### Table of shear modulus, band gap and bulk modulus: crystals that contain nitrogen

Calculated with PBEsol in GPAW, the shear modulus, band gap and bulk modulus of 9 crystals that contain nitrogen are listed here. Mean atomic mass needs no calculation and is derived from the formula.

```
crystal           shear modulus (GPa)  band gap (eV)  bulk modulus (GPa)  mean atomic mass (u)
TaNb2VN4 (Pmm2)                   239            0.0               342.0                  59.2
MoN (WC type)                     189            0.0               377.7                  55.0
InN (NiAs type)                    42            0.0               168.4                  64.4
HfRuN2 (P4/mmm)                    86            0.0               303.5                  76.9
ScN (NiAs type)                   132            0.0               200.1                  29.5
ScN (P6_3/mmc)                     71            0.3               172.2                  29.5
TaPbNO2 (P4/mmm)                  113            0.3               213.6                  86.8
AlNO4 (I-4)                        27            5.8                51.2                  17.5
Sc3HfN4 (Pm-3m)                   186            0.0               238.8                  46.2
```

Where the shear modulus is higher, the bulk modulus is mostly higher too. ScN (NiAs type) and HfRuN2 go against this tendency. The shear modulus of ScN (NiAs type) is 132 GPa and that of HfRuN2 is 86 GPa, but the bulk modulus of ScN (NiAs type), 200.1 GPa, is lower than that of HfRuN2, 303.5 GPa. With shear modulus 189 GPa for MoN and 186 GPa for Sc3HfN4, the two are close, yet their bulk moduli differ clearly: 377.7 GPa against 238.8 GPa.